The density, maximum atomic spin moment and mean nearest-neighbour distance of crystals of three elements

What follows is a table of 13 crystals of three elements. For each, the density, maximum atomic spin moment and mean nearest-neighbour distance come from calculations with PBE, carried out in VASP 6.6.1.

```
crystal            density (g/cm³)  max. spin moment of an atom (μB)  mean nearest-neighbour distance (Å)
Zr2Co3Ni (R-3m)               8.40                               0.4                                 2.58
YCo2Pb2 (I4/mmm)              9.70                               0.8                                 2.72
CoRu2W (P-6m2)               13.36                               1.4                                 2.61
CoNi2Ru (C2/m)                9.85                               1.4                                 2.52
Co5Ag6Au (P3m1)              10.41                               1.9                                 2.64
Fe4Te3Se (Fmm2)               6.21                               1.9                                 2.47
Mn3Cu3Sn2 (P-6m2)             8.39                               2.6                                 2.64
KCoF3 (P4/mmm)                3.73                               2.7                                 2.22
Cr2SbAs (P-6m2)               6.79                               2.7                                 2.62
NbCrO4 (I-4m2)                4.73                               2.8                                 1.99
MnNiGe (P6_3/mmc)             8.13                               2.9                                 2.45
CrNiTe2 (R3m)                 5.81                               3.3                                 2.54
SmSbTe (P4/nmm)               7.30                               5.3                                 3.16
```

There is a general tendency in the table for a larger maximum atomic spin moment to go along with a lower density. The tendency does not hold everywhere. Compared with KCoF3, SmSbTe has a larger maximum atomic spin moment (5.3 μB against 2.7 μB) but a higher density (7.30 g/cm³ against 3.73 g/cm³). The 6 crystals that contain cobalt have a mean maximum atomic spin moment of 1.4 μB, while the rest average 3.1 μB.